Using Quantum ESPRESSO with PBE, we computed maximum atomic spin moment and work function for 17 films that contain nickel. The values follow. Relaxation of the structures was done earlier with PBEsol.

| crystal | crystal structure | film | max. spin moment of an atom (μB) | work function (eV) |
|---|---|---|---|---|
| TiNi2Si3(111) | – | 12 Å, Ti at the surface | 0.116 | 3.4 |
| Ni2Cu3Pt3(111) | – | 8 Å, Pt at the surface | 0.307 | 5.5 |
| NiCu(001) | P4/nmm | 21.1 Å | 0.453 | 4.6 |
| Ni3Au2(111) | – | 10 Å, Au at the surface | 0.740 | 5.0 |
| Ni3Pd2(001) | – | 9 Å, Pd at the surface | 0.795 | 5.1 |
| NiPtIr(0001) | – | 13 Å, Ir at the surface | 0.849 | 5.5 |
| NiPt2(0001) | – | 13 Å, Pt at the surface | 0.959 | 5.4 |
| NiO(001) | rock salt | 6.1 Å | 1.142 | 4.1 |
| VNi2Si3(111) | – | 12 Å, V at the surface | 1.200 | 3.9 |
| CoNiRu2(110) | Pmmm | 4.2 Å | 1.248 | 5.1 |
| MgNiO2(001) | – | 8 Å, Ni at the surface | 1.359 | 4.5 |
| Fe3Ni2Mo3(111) | – | 8 Å, Mo at the surface | 1.605 | 5.2 |
| FeNiAs2(11-20) | – | 7 Å, Fe at the surface | 1.648 | 4.9 |
| Fe3Ni(111) | Cu3Au type | 8.1 Å | 2.689 | 5.0 |
| Fe3Ni2Pt3(111) | – | 8 Å, Pt at the surface | 2.767 | 5.2 |
| FeCoNi(11-20) | P3m1 | 6.1 Å | 2.905 | 4.3 |
| FeNiPt2(110) | Pmmm | 8.6 Å | 3.158 | 5.2 |

Across these crystals, the maximum atomic spin moment says little about the work function.